The table below lists the minimum direct gaps of 8 crystals that contain antimony, which I calculated with PBEsol in FLEUR MaX-R8.1. The geometries used here come from an earlier relaxation with r2SCAN, which is a different method. The mean atomic mass in the table is not a result of the calculations. It follows directly from the formula.

\begin{tabular}{lrrr}
\hline
crystal & structure & mean atomic mass (u) & minimum direct gap (eV) \\
\hline
AlGaSbAs & R3m & 73 & 0.35 \\
CsMgSb & P4/nmm & 93 & 0.88 \\
NaMgSb & P4/nmm & 56 & 1.13 \\
RbMgSb & P4/nmm & 77 & 1.13 \\
KMgSb & P4/nmm & 62 & 1.28 \\
ScSbO4 & Cmmm & 38 & 1.64 \\
Cs2AgSbBr6 & Fm-3m & 97 & 1.85 \\
Na2AgSbBr6 & Fm-3m & 76 & 1.85 \\
\hline
\end{tabular}

A plot of minimum direct gap against mean atomic mass for these crystals would show no clear trend. I find no consistent direction in the minimum direct gap along NaMgSb 1.13 eV, KMgSb 1.28 eV, RbMgSb 1.13 eV, CsMgSb 0.88 eV, although one element simply moves down its group. For RbMgSb and Na2AgSbBr6 the mean atomic mass is nearly the same, 77 u and 76 u, whereas the minimum direct gap is clearly different, 1.13 eV and 1.85 eV.